The formation energy, mean nearest-neighbour distance and Young's modulus of crystals of space group Cmm2

This table gives the formation energy, mean nearest-neighbour distance and Young's modulus for 14 crystals of space group Cmm2. The values come from calculations with PET-OMat-S, done in UPET.

| crystal | formation energy (eV/atom) | mean nearest-neighbour distance (Å) | Young's modulus (GPa) |
|---|---|---|---|
| Na3LiBr2Cl2 | -1.77 | 2.58 | 10.0 |
| CaMg2CdI2N2 | -0.65 | 2.33 | 34.1 |
| ZrFe3Mo3Ge6 | -0.19 | 2.61 | 214.5 |
| Cu5Ir3 | 0.10 | 2.58 | 183.0 |
| Mg3Zn3Cd2Se8 | -0.88 | 2.55 | 51.5 |
| MnFeCo2 | 0.06 | 2.44 | 110.7 |
| MgCd3Se2S2 | -0.80 | 2.55 | 44.9 |
| NaSc3HgSb2As2 | -0.41 | 2.75 | 29.3 |
| Nb2WMo3 | -0.03 | 2.74 | 220.5 |
| TaW2Mo | -0.06 | 2.74 | 274.9 |
| Mg3Zn3Cd2Te8 | -0.62 | 2.75 | 40.4 |
| AlGa3P2N2 | -0.38 | 2.09 | 162.0 |
| Co7Cu | 0.06 | 2.47 | 216.5 |
| Mg3Zn3Cd2S8 | -0.99 | 2.43 | 60.8 |

Crystals with a higher formation energy mostly have a higher Young's modulus as well. There are exceptions. NaSc3HgSb2As2 and Mg3Zn3Cd2S8 go against this tendency. The formation energy of NaSc3HgSb2As2 is higher, -0.41 eV/atom against -0.99 eV/atom. Yet its Young's modulus is lower, 29.3 GPa against 60.8 GPa. These results say nothing about whether each crystal can be made. Some have so far only been described on paper.